Change in volume per atom, distance to the site's neighbours and substitution energy computed for bismuth-doped crystals

The unnamed code was used to calculate change in volume per atom, distance to the site's neighbours and substitution energy at the PBEsol level for 11 bismuth-doped crystals, and the table reports the values obtained.

| crystal | crystal structure | defect | change in volume (%) | mean distance to neighbours (Å) | substitution energy (eV) |
|---|---|---|---|---|---|
| Th2SbN2 | I4/mmm | Bi-doped, −2% biaxial strain in the (001) plane, cell of 25 atoms | 0.46 | 3.82 | 0.112 |
| SrCuO2 | P4/mmm | Bi-doped, cell of 32 atoms | 3.81 | 2.18 | 0.131 |
| Ga4SnSb2Te | I-42m | Bi-doped, cell of 32 atoms | -0.05 | 2.73 | 0.805 |
| Si5Ge6Sn | P3m1 | Bi-doped, cell of 48 atoms | 0.63 | 2.70 | 0.859 |
| Ti2Sn | P6_3/mmc | Bi-doped, cell of 36 atoms | 0.50 | 2.94 | 0.908 |
| Si5Ge3 | R3m | Bi-doped, cell of 32 atoms | 1.98 | 2.65 | 1.455 |
| AlAs | zinc blende | Bi-doped, cell of 54 atoms | 1.26 | 2.64 | 1.539 |
| Zn7TeSe2S4 | R3m | Bi-doped, cell of 42 atoms | 2.22 | 2.85 | 2.701 |
| GeO2 | Pbcn | Bi-doped, cell of 24 atoms | 7.37 | 2.16 | 3.845 |
| LuSc2F9 | Cmmm | Bi-doped, cell of 24 atoms | 6.13 | 2.23 | 6.636 |
| NbC | rock salt | Bi-doped, cell of 32 atoms | 2.87 | 2.33 | 7.299 |

The largest change in volume per atom in the table belongs to Bi-doped GeO2 (7.37 %), the smallest to Bi-doped Ga4SnSb2Te (-0.05 %). In general, where the change in volume per atom is larger, the distance to the site's neighbours is smaller.

The tendency does not hold for Bi-doped Ti2Sn compared with Bi-doped Ga4SnSb2Te. Although the change in volume per atom of Bi-doped Ti2Sn is larger (0.50 % against -0.05 %), its distance to the site's neighbours, 2.94 Å, is larger than the 2.73 Å of Bi-doped Ga4SnSb2Te. The comparison of Bi-doped Zn7TeSe2S4 with Bi-doped Si5Ge6Sn gives a further deviation. Although the change in volume per atom of Bi-doped Zn7TeSe2S4 is larger (2.22 % against 0.63 %), the distance to the site's neighbours of Bi-doped Zn7TeSe2S4 is larger (2.85 Å against 2.70 Å).

Defect energies are for neutral defects and for atoms exchanged with the pure elements.